# Point defects in crystals that contain silicon and their density of states near the Fermi level and defect formation energy

Set out below are the density of states near the Fermi level and defect formation energy of 14 point defects in crystals that contain silicon. Every value was calculated with VASP, using PBEsol.

| crystal | crystal structure | defect | DOS within 0.4 eV of the Fermi level (states/eV per atom) | defect formation energy (eV) |
|---|---|---|---|---|
| Si3Ge2C | P3m1 | C-on-Ge antisite (site 1 of 2), cell of 24 atoms | 0.14 | 0.37 |
| SnGeSiC | P6_3mc | C vacancy, cell of 31 atoms | 0.17 | −0.29 |
| CoNiSi4 | P4/mmm | Ni-on-Co antisite, cell of 24 atoms | 0.17 | 0.44 |
| SiGe | Iba2 | Ge-on-Si antisite, cell of 32 atoms | 0.20 | −0.29 |
| Pt2Si3 | P6_3/mmc | Pt-on-Si antisite (4-fold site), cell of 30 atoms | 0.29 | −0.44 |
| NbSi2 | P6_222 | Nb-on-Si antisite, cell of 27 atoms | 0.36 | 1.28 |
| NiIr2Si6 | I4/mmm | Ni-on-Si antisite (next to 2 Ir, 2 Ni and 6 Si), cell of 36 atoms | 0.37 | 1.10 |
| TiTaSi4 | Amm2 | Ta-on-Ti antisite, cell of 30 atoms | 0.42 | 1.03 |
| Y2AlSi2 | Immm | Y-on-Al antisite, +1.5% biaxial strain in the (001) plane, cell of 35 atoms | 0.45 | 0.70 |
| Pd2Si | I4/mmm | Si interstitial, +1.5% biaxial strain in the (001) plane, cell of 25 atoms | 0.47 | 0.97 |
| CoNiSi2 | Pmn2_1 | Ni-on-Si antisite (site 1 of 2), −1.5% biaxial strain in the (100) plane, cell of 32 atoms | 0.51 | 2.79 |
| TiNbW2Si4 | Pmm2 | W vacancy (next to 6 Si, 4 Ti and 2 W), cell of 31 atoms | 0.52 | 1.64 |
| TiIrSi2 | Pmc2_1 | Ir vacancy, cell of 31 atoms | 0.56 | 1.59 |
| NiRuSi | Pm | Ni vacancy (site 3 of 4), cell of 23 atoms | 0.70 | 1.47 |

Taken as a whole, the table shows the defect formation energy increasing with the density of states near the Fermi level, albeit not in every case. Compare the Pt-on-Si antisite in Pt2Si3 with the C-on-Ge antisite in Si3Ge2C. With 0.29 states/eV per atom against 0.14 states/eV per atom, the Pt-on-Si antisite in Pt2Si3 has a higher density of states near the Fermi level, yet its defect formation energy of −0.44 eV is lower than the 0.37 eV of the C-on-Ge antisite in Si3Ge2C. The tendency is also broken by the Y-on-Al antisite in Y2AlSi2 and the Nb-on-Si antisite in NbSi2. Of the two, the Y-on-Al antisite in Y2AlSi2 has the higher density of states near the Fermi level, 0.45 states/eV per atom as against 0.36 states/eV per atom, while its defect formation energy (0.70 eV) is nonetheless lower than that of the Nb-on-Si antisite in NbSi2 (1.28 eV). Only neutral defects are considered here, and their energies assume that atoms are exchanged with the pure elements.